The table below lists the mean nearest-neighbour distance and Debye temperature of 16 crystals of two elements. All values were calculated with PBE in Quantum ESPRESSO 7.5.

| crystal | structure | mean nearest-neighbour distance (Å) | elastic Debye temperature (K) |
|---|---|---|---|
| TlCl | CsCl type | 3.372 | 118.00 |
| YTl3 | Cu3Au type | 3.372 | 136.67 |
| LaTl3 | Cu3Au type | 3.466 | 147.24 |
| Ga2Au | antifluorite | 2.684 | 166.22 |
| LiHg | CsCl type | 2.892 | 168.93 |
| YP | zinc blende | 2.724 | 175.14 |
| LaBi | rock salt | 3.331 | 183.07 |
| GaSb | wurtzite | 2.686 | 242.31 |
| La2O3 | P-3m1 | 2.446 | 311.97 |
| BaSi2 | P4_332 | 2.772 | 319.75 |
| Ca2Si | antifluorite | 3.102 | 375.15 |
| Mg3Al | Cu3Au type | 3.097 | 413.04 |
| TiO | Pm-3m | 2.040 | 487.97 |
| NbH2 | fluorite | 1.973 | 584.40 |
| TiB2 | P6/mmm | 1.960 | 1207.64 |
| SiC7 | P-43m | 1.634 | 1714.56 |

Looking at the mean nearest-neighbour distance, the two ends of the range are LaTl3 with 3.466 Å and SiC7 with 1.634 Å. On the whole, the mean nearest-neighbour distance tends to be smaller where the Debye temperature is higher. An exception is Ca2Si: its Debye temperature is higher than that of Ga2Au (375.15 K against 166.22 K), yet its mean nearest-neighbour distance is larger (3.102 Å against 2.684 Å). A further exception is Mg3Al. Its Debye temperature is higher than that of GaSb (413.04 K compared with 242.31 K), yet its mean nearest-neighbour distance (3.097 Å) is larger than that of GaSb (2.686 Å).